Net spin moment per atom, work function and density of states near the Fermi level of films with (001) faces: calculated values

Below are calculated values of net spin moment per atom, work function and density of states near the Fermi level for 13 films with (001) faces. All calculations used PBEsol in VASP.

| crystal | crystal structure | film | net moment per atom (μB) | work function (eV) | DOS within 0.2 eV of the Fermi level (states/eV per atom) |
|---|---|---|---|---|---|
| CeTe(001) | – | 12 Å, Te at the surface | 0.5 | 3.125 | 3.83 |
| CoO(001) | rock salt | 12.5 Å | 1.5 | 4.444 | 1.58 |
| CoRu(001) | – | 12 Å, Ru at the surface | 0.4 | 5.137 | 1.45 |
| CoRh(001) | C2/m | 11.8 Å | 1.2 | 4.935 | 1.42 |
| CoPtRh2(001) | – | 8 Å, Pt at the surface | 0.7 | 5.336 | 1.35 |
| Co3Ni2Pt(001) | I4_1/amd | 10.5 Å | 1.2 | 4.811 | 1.31 |
| FeTe2(001) | Pnnm | 3.8 Å | 0.5 | 4.549 | 1.04 |
| CoCuAg(001) | – | 11 Å, Ag at the surface | 0.5 | 4.872 | 0.84 |
| FeCo(001) | Imma | 7.9 Å | 2.2 | 4.974 | 0.82 |
| CrB(001) | – | 9 Å, Cr at the surface | 0.2 | 4.816 | 0.75 |
| MnSe(001) | rock salt | 13.1 Å | 2.2 | 4.067 | 0.63 |
| Cr5Se4O6(001) | – | 7 Å, Se at the surface | 0.7 | 4.702 | 0.51 |
| MnAu2(001) | I4/mmm | 4.3 Å | 1.5 | 4.854 | 0.42 |

Sorting by work function gives no clear ordering of the net spin moment per atom. The work function ranges from 3.125 eV for CeTe(001) to 5.336 eV for CoPtRh2(001). The 7 crystals that contain cobalt have a mean work function of 4.930 eV. The others average 4.352 eV. CoRh(001) and FeCo(001) have nearly the same work function (4.935 eV and 4.974 eV) but clearly different net spin moments per atom (1.2 μB and 2.2 μB).